### On the bulk moduli of crystals of two elements

For 13 crystals of two elements I calculated the bulk moduli with revPBE, using the unnamed plane-wave code, and the following table sets out the results. One column differs from the others: the mean atomic mass is given by the formula, not by the calculations.

| crystal | structure | bulk modulus (GPa) | mean atomic mass (u) |
|---|---|---|---|
| MgB2 | AlB2 type | 138 | 15 |
| CaC6 | R-3m | 89 | 16 |
| SiO2 | P4_12_12 | 18 | 20 |
| Li2Se | antifluorite | 31 | 31 |
| K2O | antifluorite | 23 | 31 |
| VN | rock salt | 301 | 32 |
| ZnF2 | rutile | 78 | 34 |
| Ga2O3 | corundum | 188 | 37 |
| ZrB2 | AlB2 type | 231 | 38 |
| NiAs | NiAs type | 126 | 67 |
| LiI | rock salt | 17 | 67 |
| PbF2 | fluorite | 59 | 82 |
| LaSe | rock salt | 64 | 109 |

I find the highest bulk modulus for VN, at 301 GPa, and the lowest for LiI, at 17 GPa. A plot of mean atomic mass against bulk modulus for these crystals would show no clear trend.